Data set on crystals that contain tantalum, with volume per atom, density and formation energy

For 8 crystals that contain tantalum, volume per atom, density and formation energy were calculated with PBEsol in GPAW and are given in the table.

| crystal | structure | volume per atom (Å³) | density (g/cm³) | formation energy (eV/atom) |
|---|---|---|---|---|
| TaW4 | C2/m | 16.005 | 19.0 | -0.07 |
| TaCo2Ru | P4/mmm | 12.578 | 13.2 | -0.23 |
| Zr2TaWSi4 | Pmmm | 16.080 | 8.5 | -0.33 |
| ZrTa7Si8 | Pmmm | 15.672 | 10.5 | -0.34 |
| TaNi3 | Pmmn | 11.920 | 12.4 | -0.38 |
| TaNb3Sb2As2 | Cm | 18.876 | 9.4 | -0.42 |
| Ta2O5 | Pmm2 | 12.402 | 8.5 | -2.82 |
| Ca2Ta2O7 | Fd-3m | 12.881 | 6.5 | -3.08 |

At the top of the range in density stood TaW4 with 19.0 g/cm³, and at the bottom Ca2Ta2O7 with 6.5 g/cm³. In most pairs of crystals, the one with the higher formation energy also had the higher density. The comparison of Zr2TaWSi4 with TaNi3 ran the other way. With -0.33 eV/atom against -0.38 eV/atom, Zr2TaWSi4 had the higher formation energy, yet its density of 8.5 g/cm³ was lower than the 12.4 g/cm³ of TaNi3.